Table of lattice thermal conductivity at 300 K and volume per atom for crystals that contain oxygen

Using UPET 0.3.1, the lattice thermal conductivity at 300 K and volume per atom of the 10 crystals that contain oxygen collected in this table were computed with PET-OMat-S+D3(BJ).

<table>
<tr><th>crystal</th><th>lattice thermal conductivity at 300 K (W/(m K))</th><th>volume per atom (Å³)</th></tr>
<tr><td>Sr6GeO8 (Fm-3m)</td><td>4.5</td><td>16.856</td></tr>
<tr><td>LuBi2IO4 (P4/mmm)</td><td>5.0</td><td>17.824</td></tr>
<tr><td>LuBi2BrO4 (P4/mmm)</td><td>6.3</td><td>16.807</td></tr>
<tr><td>LuBi2ClO4 (P4/mmm)</td><td>6.4</td><td>16.165</td></tr>
<tr><td>SiO2 (P3_221)</td><td>7.3</td><td>12.652</td></tr>
<tr><td>AlGaO3 (R3m)</td><td>8.3</td><td>10.468</td></tr>
<tr><td>ZrGeO4 (I4_1/a)</td><td>11.2</td><td>10.573</td></tr>
<tr><td>ZrO2 (I4_1/amd)</td><td>11.6</td><td>14.387</td></tr>
<tr><td>HfO2 (I4_1/amd)</td><td>16.3</td><td>13.975</td></tr>
<tr><td>AlAgO2 (P6_3/mmc)</td><td>44.3</td><td>11.053</td></tr>
</table>

Crystals with a higher lattice thermal conductivity at 300 K tend to have a smaller volume per atom. One deviation concerns HfO2 and AlGaO3, where the lattice thermal conductivity at 300 K is higher for HfO2 (16.3 W/(m K), compared with 8.3 W/(m K) for AlGaO3) but the volume per atom of HfO2 (13.975 Å³) is larger than that of AlGaO3 (10.468 Å³). Likewise, ZrO2 shows the higher lattice thermal conductivity at 300 K when compared with SiO2 (11.6 W/(m K) and 7.3 W/(m K), respectively), but its volume per atom is larger (14.387 Å³ against 12.652 Å³). With 44.3 W/(m K), AlAgO2 shows the highest lattice thermal conductivity at 300 K in the table, while the lowest lattice thermal conductivity at 300 K, 4.5 W/(m K), belongs to Sr6GeO8.